The table below lists the electron affinity and band gap of 10 films with (11-20) faces, calculated with PBE in GPAW.

<table>
<tr><th>crystal</th><th>crystal structure</th><th>film</th><th>electron affinity (eV)</th><th>band gap (eV)</th></tr>
<tr><td>Zn2CdO3(11-20)</td><td>P3m1</td><td>10.1 Å</td><td>4.96</td><td>0.789</td></tr>
<tr><td>AlGa2SbP2(11-20)</td><td>P3m1</td><td>6.1 Å</td><td>4.66</td><td>0.314</td></tr>
<tr><td>MnCdS2(11-20)</td><td>R3m</td><td>8.2 Å</td><td>4.27</td><td>0.553</td></tr>
<tr><td>AlInBAs3(11-20)</td><td>P3m1</td><td>7.9 Å</td><td>4.22</td><td>0.822</td></tr>
<tr><td>ScAlAs2(11-20)</td><td>R-3m</td><td>3.8 Å</td><td>3.92</td><td>0.890</td></tr>
<tr><td>Al2TeC(11-20)</td><td>–</td><td>7 Å, Te at the surface</td><td>3.86</td><td>0.833</td></tr>
<tr><td>MgZnO2(11-20)</td><td>P3m1</td><td>8.2 Å</td><td>3.66</td><td>2.103</td></tr>
<tr><td>Al5B5P2N8(11-20)</td><td>–</td><td>7 Å, P at the surface</td><td>3.61</td><td>1.708</td></tr>
<tr><td>SiGe(11-20)</td><td>R3m</td><td>9.9 Å, H-capped</td><td>3.56</td><td>1.001</td></tr>
<tr><td>YScInN3(11-20)</td><td>P3m1</td><td>6.7 Å</td><td>2.93</td><td>0.885</td></tr>
</table>

Among the crystals considered, MgZnO2(11-20) has the largest band gap (2.103 eV) and AlGa2SbP2(11-20) the smallest (0.314 eV). Crystals with a larger electron affinity tend to have a smaller band gap. Not all crystals follow this pattern. The electron affinity is larger for MgZnO2(11-20) (3.66 eV) than for YScInN3(11-20) (2.93 eV), whereas the band gap of MgZnO2(11-20) (2.103 eV) is larger than that of YScInN3(11-20) (0.885 eV).